In this example, 11 crystals that contain platinum are compared. Their volume per atom and net spin moment per atom were calculated with PBE+U, using VASP 6.6.1. The mean atomic mass in the table is not a result of the calculations. It follows directly from the formula.

| crystal | volume per atom (Å³) | net moment per atom (μB) | mean atomic mass (u) |
|---|---|---|---|
| Gd6Ga4Pt13 (Im-3m) | 19.3 | 1.9 | 163.41 |
| EuPt4B (P6/mmm) | 16.9 | 1.2 | 157.18 |
| Gd2Pt7SiP3 (I-4m2) | 17.2 | 1.1 | 138.54 |
| GdMgIn3Pt (Pmma) | 22.8 | 0.0 | 120.18 |
| CaGdPtSi3 (Fmmm) | 20.3 | 0.0 | 79.44 |
| LiCrPt2O4 (P4/nmm) | 12.8 | 0.4 | 64.14 |
| Sr2MnPt2O7 (P-42_1m) | 15.8 | 0.3 | 61.03 |
| CaCo3Pt4O12 (Im-3) | 11.1 | 0.5 | 59.46 |
| RbFePtF5 (Imma) | 16.9 | 0.0 | 53.92 |
| Nb2V2PtO9 (Cmc2_1) | 11.6 | 0.0 | 44.77 |
| Ca7NiPt2O12 (R32) | 12.8 | 0.1 | 41.88 |

For GdMgIn3Pt, the volume per atom is largest in the table, at 22.8 Å³. For CaCo3Pt4O12, it is smallest, at 11.1 Å³. A higher mean atomic mass mostly goes with a larger volume per atom in this table, but not in every case. Not all crystals follow the trend, as EuPt4B and CaGdPtSi3 show. The mean atomic mass is higher for EuPt4B (157.18 u versus 79.44 u), but the volume per atom of EuPt4B, 16.9 Å³, is smaller than that of CaGdPtSi3, 20.3 Å³. The table can be split into the 5 crystals that contain oxygen and the rest. The mean volume per atom is 12.8 Å³ for the first group and 18.9 Å³ for the second.